**Films with (001) faces that contain oxygen: ionisation energy, electron affinity and minimum direct gap**

We calculated the ionisation energy, electron affinity and minimum direct gap of 8 films with (001) faces that contain oxygen. The method was WC, and the program was Quantum ESPRESSO. The crystal structures were relaxed beforehand with r2SCAN.

| crystal | crystal structure | film | ionisation energy (eV) | electron affinity (eV) | minimum direct gap (eV) |
|---|---|---|---|---|---|
| HfMoN2O2(001) | C2/m | 13.0 Å | 7.0 | 5.810 | 1.312 |
| Ta2O5(001) | C2/c | 8.0 Å | 8.3 | 5.291 | 3.098 |
| ZnWO4(001) | P2/c | 12.3 Å | 7.7 | 4.977 | 2.998 |
| MoPbO4(001) | I4_1/a | 12.0 Å | 7.0 | 4.388 | 2.735 |
| CaMoO4(001) | I4_1/a | 5.7 Å | 7.3 | 3.686 | 3.631 |
| BiPO4(001) | Cmcm | 10.8 Å | 7.2 | 3.360 | 3.850 |
| SrZrO3(001) | Pnma | 8.6 Å | 5.8 | 2.258 | 3.517 |
| MgO(001) | rock salt | 4.2 Å | 5.3 | 1.805 | 3.461 |

The minimum direct gap of BiPO4(001) is the largest in this set, at 3.850 eV. At the other end, HfMoN2O2(001) has a minimum direct gap of 1.312 eV. Crystals with a larger electron affinity tend to have a smaller minimum direct gap. The trend is not strict. An example against the trend is Ta2O5(001). Its electron affinity of 5.291 eV exceeds the 4.388 eV of MoPbO4(001). Its minimum direct gap of 3.098 eV is nonetheless larger than that of MoPbO4(001), which is 2.735 eV.